Computed effective hole mass and volume per atom of crystals that contain germanium

This memo reports effective hole mass and volume per atom for 16 crystals that contain germanium. All values come from r2SCAN calculations in VASP.

```
crystal       structure  hole mass (mₑ)  volume per atom (Å³)
Ge3PbTe4             Cm             0.2                 29.87
Ge2Bi2S5             Cm             0.6                 25.43
Si4Ge5Sn             Cm             0.1                 22.58
SiGe3              C2/m             0.1                 22.06
Si14GeSn          P-4m2             0.2                 21.03
Si5Ge             P-3m1             0.2                 20.52
TiGeN2O              Cc             2.1                 15.42
Zn3SiGe2C3S3       P31c             0.5                 14.72
ZrTiGe2O6          P4mm             0.7                 13.13
ZrHf2GeO8          Cmmm             2.0                 11.73
MgGeN2            I-42d             0.6                 11.72
GeSn3O8            Pmmm             1.6                 11.47
MgZrCdGeO6           R3             2.0                 11.18
MnGeO3              R-3             2.5                 10.44
ZrGe3O8            Immm             1.6                 10.29
SiGeO4           Pmn2_1             1.3                  8.60
```

Ge3PbTe4 has the largest volume per atom in the table, at 29.87 Å³, and SiGeO4 the smallest, at 8.60 Å³. Crystals with a larger effective hole mass mostly have a smaller volume per atom. TiGeN2O and SiGeO4 go the other way. TiGeN2O has the larger effective hole mass, 2.1 mₑ against 1.3 mₑ, and still its volume per atom is larger, 15.42 Å³ against 8.60 Å³. Si5Ge and Ge2Bi2S5 form another counterexample. Ge2Bi2S5 carries the larger effective hole mass of the two, 0.6 mₑ to 0.2 mₑ, yet Ge2Bi2S5 ends up with a larger volume per atom, 25.43 Å³ versus 20.52 Å³. The 8 crystals that contain oxygen have a mean volume per atom of 11.53 Å³, the others 20.99 Å³.